For 9 crystals of space group C2/m, the Young's modulus, density and Debye temperature were calculated with PET-MAD-S 1.6 using UPET. The results are collected in the following table.

| crystal | Young's modulus (GPa) | density (g/cm³) | elastic Debye temperature (K) |
|---|---|---|---|
| Cs2LaYZn2Te6 | 27.9 | 5.1 | 146 |
| GeSnBi2Sb2Te8 | 38.3 | 7.0 | 150 |
| Sn6Te2SeS3 | 52.5 | 5.7 | 209 |
| TiTa3C2 | 296.0 | 12.5 | 423 |
| ZrTa6C7 | 368.7 | 13.2 | 491 |
| ZrTa5C6 | 367.2 | 13.0 | 494 |
| Zr4Hf2CN5 | 348.3 | 9.2 | 565 |
| Mg2ZnC3N6 | 111.5 | 3.0 | 565 |
| Ti2VCN2 | 392.2 | 5.5 | 835 |

Of the crystals in the table, Ti2VCN2 has the highest Debye temperature at 835 K, and Cs2LaYZn2Te6 the lowest at 146 K. Crystals with a higher Debye temperature tend to have a higher Young's modulus as well, although the relation is not strict. The tendency does not hold for Mg2ZnC3N6 and ZrTa6C7: with 565 K the Debye temperature of Mg2ZnC3N6 is higher than the 491 K of ZrTa6C7, while the Young's modulus of Mg2ZnC3N6, 111.5 GPa, is lower than that of ZrTa6C7, 368.7 GPa. Dividing the table into the 6 crystals that contain carbon and the remainder gives mean Debye temperatures of 562 K and 168 K, respectively.